## Maximum zone-centre phonon frequency without LO shift, Debye temperature and Poisson's ratio of crystals of space group Pmm2, calculated values

Using PET-MAD-S 1.6 in UPET, we calculated the maximum zone-centre phonon frequency without LO shift, Debye temperature and Poisson's ratio of 10 crystals of space group Pmm2, which the table below summarizes.

| crystal | max. phonon at Γ, no LO shift (cm⁻¹) | elastic Debye temperature (K) | Poisson's ratio |
|---|---|---|---|
| Ta2SiC | 549 | 366.6 | 0.32 |
| NbWSiC | 614 | 447.9 | 0.31 |
| NaY2Zn8In | 239 | 264.5 | 0.30 |
| PtIrW2 | 178 | 356.7 | 0.27 |
| Si5Ge2Sn5 | 423 | 294.2 | 0.27 |
| AlGa3SbAs3 | 369 | 315.4 | 0.24 |
| AlBSbAs | 564 | 386.9 | 0.24 |
| GaBSbAs | 573 | 373.9 | 0.22 |
| HfNbN2 | 616 | 617.6 | 0.20 |
| HfTi2TaN4 | 696 | 652.7 | 0.18 |

Values of the maximum zone-centre phonon frequency without LO shift lie between 178 cm⁻¹, for PtIrW2, and 696 cm⁻¹, for HfTi2TaN4. The maximum zone-centre phonon frequency without LO shift mostly increases together with the Debye temperature. PtIrW2 departs from this trend. Its Debye temperature is higher than that of Si5Ge2Sn5 (356.7 K against 294.2 K), yet its maximum zone-centre phonon frequency without LO shift is lower (178 cm⁻¹ against 423 cm⁻¹).